Using MACE 0.3.16, I obtained the elastic constant C12 and Young's modulus of 9 crystals of four elements at the MACE-MPA-0 level. These calculated values are listed in the table.

```json
[
  {"crystal": "Ba2SrTi3O9 (P-3m1)", "C12 (GPa)": 104.1, "Young's modulus (GPa)": 262.88},
  {"crystal": "ScAl2InO6 (P-3m1)", "C12 (GPa)": 137.9, "Young's modulus (GPa)": 242.94},
  {"crystal": "InAg5SbO6 (P312)", "C12 (GPa)": 83.0, "Young's modulus (GPa)": 77.55},
  {"crystal": "BaCaSn2O6 (P4/mmm)", "C12 (GPa)": 87.5, "Young's modulus (GPa)": 202.30},
  {"crystal": "LaNdB4C4 (P4/m)", "C12 (GPa)": 230.7, "Young's modulus (GPa)": 259.10},
  {"crystal": "InBSbN (R3m)", "C12 (GPa)": 44.1, "Young's modulus (GPa)": 59.12},
  {"crystal": "Ti4In2NO (P-3m1)", "C12 (GPa)": 77.7, "Young's modulus (GPa)": 178.14},
  {"crystal": "La3Al2RuO9 (P4/mmm)", "C12 (GPa)": 152.2, "Young's modulus (GPa)": 221.50},
  {"crystal": "AlInBiP (R3m)", "C12 (GPa)": 42.6, "Young's modulus (GPa)": 47.48}
]
```

The elastic constant C12 and the Young's modulus broadly go together in this table. A higher elastic constant C12 usually comes with a higher Young's modulus. I find a departure from this tendency in La3Al2RuO9 and Ba2SrTi3O9. The elastic constant C12 is 152.2 GPa for La3Al2RuO9 and 104.1 GPa for Ba2SrTi3O9, so it is higher for La3Al2RuO9, yet the Young's modulus of La3Al2RuO9, 221.50 GPa, is lower than the 262.88 GPa of Ba2SrTi3O9.

Calculations of this kind do not show whether all of these crystals can be made, and some of them exist only on paper.